This table holds calculated volume per atom and density for 12 crystals of three elements. The method was vdW-DF-C09, and the program was SIESTA.

| crystal | structure | volume per atom (Å³) | density (g/cm³) |
|---|---|---|---|
| LiFeN | P6_3mc | 10.459 | 4.064 |
| ScGaO3 | R3c | 10.746 | 5.027 |
| Cd4TeS3 | P3m1 | 27.240 | 5.131 |
| ZnCdTe2 | R3m | 31.994 | 5.618 |
| SrPbH4 | P4/nmm | 14.436 | 5.729 |
| CdGeN2 | I-42d | 13.268 | 6.667 |
| BaMoO3 | cubic perovskite | 13.063 | 7.151 |
| ZrPtSe4 | P2/m | 22.595 | 7.376 |
| GaAgO2 | R-3m | 11.329 | 7.680 |
| HfPtSe4 | C2/m | 22.556 | 8.460 |
| W3Mo5N8 | P-3m1 | 9.987 | 11.881 |
| CaHfPt2 | Amm2 | 19.379 | 13.040 |

No clear link between volume per atom and density appears here. For reference: density equals mean atomic mass divided by volume per atom, times 1.6605 to go from u/Å³ to g/cm³. Split by whether they contain platinum, the crystals give mean densities of 9.625 g/cm³ for the 3 that do and 6.550 g/cm³ for the others.